Computed mean nearest-neighbour distance, elastic constant C33 and elastic constant C11 for a set of crystals that contain cobalt

This data set lists the mean nearest-neighbour distance, elastic constant C33 and elastic constant C11 of 11 crystals that contain cobalt, all calculated with SevenNet-l3i5 in SevenNet.

```
crystal	structure	mean nearest-neighbour distance (Å)	C33 (GPa)	C11 (GPa)
Al6CoCu2Ag	P3m1	2.453	141.29	163.9
InCoAu2Bi	P3m1	2.763	31.23	76.1
Co4SiGe3	R3	2.353	278.79	259.0
ZnAlFe2Co4	P4/nmm	2.452	191.66	284.7
CoNi2Pt12	I4/m	2.725	310.78	337.0
AlCoNiCu	I-4m2	2.531	223.98	241.3
FeCoSn2	P6/mmm	2.622	187.15	173.1
Al2Co3Rh3	P-6m2	2.597	286.54	262.1
CoNi6Pd	R-3m	2.388	330.59	318.3
AlGaCoPd	P4mm	2.531	212.75	223.4
Co2Ni3Si10	R-3m	2.305	220.22	211.1
```

Among the crystals listed, the highest elastic constant C33 belongs to CoNi6Pd (330.59 GPa) and the lowest elastic constant C33 to InCoAu2Bi (31.23 GPa). The elastic constants C33 and elastic constants C11 in the table broadly rise together, so that a crystal with a higher elastic constant C33 usually also has a higher elastic constant C11. Set against ZnAlFe2Co4, AlCoNiCu breaks the pattern: with 223.98 GPa its elastic constant C33 is higher than the 191.66 GPa of ZnAlFe2Co4, but with 241.3 GPa its elastic constant C11 is lower than the 284.7 GPa of ZnAlFe2Co4. Taken together, the 4 crystals in the table that contain nickel reach a mean elastic constant C33 of 271.39 GPa, while the others average 189.92 GPa.